Computed band gaps for crystals that contain fluorine

For 10 crystals that contain fluorine, the following table gives the band gaps as calculated with G0W0@PBE in VASP. The atomic positions and cell shapes were relaxed in advance, using PBE. Keep in mind that the mean atomic mass column is taken from the formula, not from the calculations.

| crystal | structure | mean atomic mass (u) | band gap (eV) |
|---|---|---|---|
| NaLi3F4 | Pm-3m | 15 | 11.9 |
| Na3LiF4 | Pm-3m | 19 | 10.7 |
| K2SiF6 | Fm-3m | 24 | 11.5 |
| CaSnF6 | R-3 | 34 | 9.6 |
| Ag2SiF6 | Fm-3m | 40 | 5.7 |
| InF3 | R-3c | 43 | 7.2 |
| Sr3CdF8 | Pm-3m | 44 | 7.8 |
| RbF | zinc blende | 52 | 8.0 |
| Tl2SiF6 | Fm-3m | 61 | 7.9 |
| NaBiBr2F2 | P4mm | 72 | 3.0 |

On the whole, crystals with a larger band gap have a lower mean atomic mass, though not every pair follows this. RbF goes against this: its band gap is larger than that of Ag2SiF6 (8.0 eV against 5.7 eV), yet its mean atomic mass is higher (52 u against 40 u). Tl2SiF6 and InF3 also go against the trend: Tl2SiF6 has the larger band gap (7.9 eV against 7.2 eV), yet its mean atomic mass of 61 u is higher than the 43 u of InF3. No crystal here goes above the band gap of NaLi3F4, which is 11.9 eV, or below that of NaBiBr2F2, which is 3.0 eV.